**Density and mean nearest-neighbour distance of crystals of space group Amm2**

We ran MACE-MPA-0 calculations in MACE for 10 crystals of space group Amm2. The table gives the resulting density and mean nearest-neighbour distance for each of them.

```
crystal      density (g/cm³)  mean nearest-neighbour distance (Å)
WMoTeO9                  5.4                                 1.91
KZr2AlO6                 3.0                                 1.99
NaLaNi2O4                5.0                                 2.01
Al8SiCS2N4               2.8                                 2.02
In4AsN3                  6.3                                 2.25
Ta2Au2P3Cl3              8.1                                 2.48
Al3NiPtRh                9.0                                 2.55
Mo2Si3Ge                 6.9                                 2.61
Sc2Hf4FeSb2              9.7                                 2.78
Ba3Ca3Hg4                6.0                                 3.34
```

The highest density in the table belongs to Sc2Hf4FeSb2, with 9.7 g/cm³, and the lowest to Al8SiCS2N4, with 2.8 g/cm³. On the whole, a higher density tends to come with a larger mean nearest-neighbour distance. An exception: WMoTeO9 has a density of 5.4 g/cm³ and Al8SiCS2N4 one of 2.8 g/cm³, so the density of WMoTeO9 is higher. Even so, the mean nearest-neighbour distance of WMoTeO9 (1.91 Å) is smaller than that of Al8SiCS2N4 (2.02 Å). The 3 crystals that contain oxygen have a mean density of 4.5 g/cm³, while the others average 7.0 g/cm³.